### Data on crystals that contain mercury: volume per atom and elastic constant C12

Listed here are 12 crystals that contain mercury with their volume per atom and elastic constant C12, all calculated with PET-OMAD-S using UPET.

```
crystal	structure	volume per atom (Å³)	C12 (GPa)
Ba2Hg	I4/mmm	42.48	9
RbHgBr3	cubic perovskite	33.45	19
Cu2HgI4	P-42m	32.22	20
Zn6HgTe7	R3m	28.90	33
Hg4Te2SeS	R3m	30.75	34
Zn2CdHgSe4	P3m1	25.33	43
Zn3HgSe4	P3m1	23.88	44
HgSe2	Pa-3	24.99	45
Cd5HgSeS5	P3m1	25.39	50
YHg	CsCl type	24.59	55
HgAl2Se4	spinel	22.74	60
LuHgSn	half-Heusler	25.97	61
```

There is a general tendency for a higher elastic constant C12 to be accompanied by a smaller volume per atom. One departure from the tendency involves LuHgSn and Zn3HgSe4. Although LuHgSn has the higher elastic constant C12 of the two, at 61 GPa against 44 GPa, its volume per atom of 25.97 Å³ is larger than the 23.88 Å³ of Zn3HgSe4. The highest elastic constant C12 in the table belongs to LuHgSn, at 61 GPa, and the lowest to Ba2Hg, at 9 GPa.